We calculated the mean nearest-neighbour distance and surface energy of 10 films that contain molybdenum with PET-OMAD-S in UPET and give the results in the table.

```
crystal         crystal structure    film  mean nearest-neighbour distance (Å)  surface energy (J/m²)
W2Mo3(100)                   C2/m  19.4 Å                               2.6494                   3.22
NbMo2(0001)             CdI2 type  11.2 Å                               2.6319                   3.22
RuMo(11-20)               WC type   5.5 Å                               2.5791                   2.90
Nb2WMo(010)                  Cmm2   4.6 Å                               2.6194                   2.64
TiMo2(010)                   Fmmm   9.1 Å                               2.6585                   2.52
MoB2(11-20)                P6/mmm   4.5 Å                               1.9207                   2.49
MoP(11-20)                WC type   4.8 Å                               2.3846                   2.49
MoN(11-20)                WC type   4.3 Å                               2.0654                   2.31
WMoSi2Ge2(010)               Cmmm   4.0 Å                               2.5747                   1.96
TaMo2SbN2(110)               P4mm   8.7 Å                               2.1479                   1.21
```

The largest mean nearest-neighbour distance in the set belongs to TiMo2(010) at 2.6585 Å, the smallest to MoB2(11-20) at 1.9207 Å. Crystals with a higher surface energy mostly have a larger mean nearest-neighbour distance as well, though not in every case. MoB2(11-20) and WMoSi2Ge2(010) go the other way. Although the surface energy of MoB2(11-20) is higher (2.49 J/m² versus 1.96 J/m²), its mean nearest-neighbour distance of 1.9207 Å is smaller than the 2.5747 Å found for WMoSi2Ge2(010). With a surface energy of 2.52 J/m² for TiMo2(010) and 2.49 J/m² for MoB2(11-20), the two are close in surface energy. Their mean nearest-neighbour distances, 2.6585 Å and 1.9207 Å, are not.